Calculations with PBEsol in VASP gave density of states near the Fermi level and maximum shift of a host atom for 8 point defects in crystals that contain mercury, as tabulated below.

```
crystal    crystal structure                                                                defect  DOS within 0.4 eV of the Fermi level (states/eV per atom)  max. shift of a host atom (Å)
LaHg2                 P6/mmm  La vacancy, −1% biaxial strain in the (0001) plane, cell of 35 atoms                                                        0.7                          0.189
Al4FeHgS8              F-43m                                          Al vacancy, cell of 27 atoms                                                        0.4                          0.159
LiHg2Bi              Heusler                                          Li vacancy, cell of 31 atoms                                                        0.3                          0.025
Mg2Hg                   Pnma                                     Hg interstitial, cell of 25 atoms                                                        0.3                          1.413
Na6HgSb                P-6m2                     Sb-on-Na antisite (site 2 of 2), cell of 24 atoms                                                        0.3                          0.979
Hg                    P6/mmm                                      O interstitial, cell of 28 atoms                                                        0.3                          0.473
Ba2CuHgO4             P4/mmm                             O vacancy (6-fold site), cell of 31 atoms                                                        0.2                          0.144
Mg2ZnHgO4             P4/mmm                                          Mg vacancy, cell of 31 atoms                                                        0.1                          0.219
```

No clear link between maximum shift of a host atom and density of states near the Fermi level appears in these data. The Hg interstitial in Mg2Hg has the largest maximum shift of a host atom, 1.413 Å, and the Li vacancy in LiHg2Bi the smallest, 0.025 Å.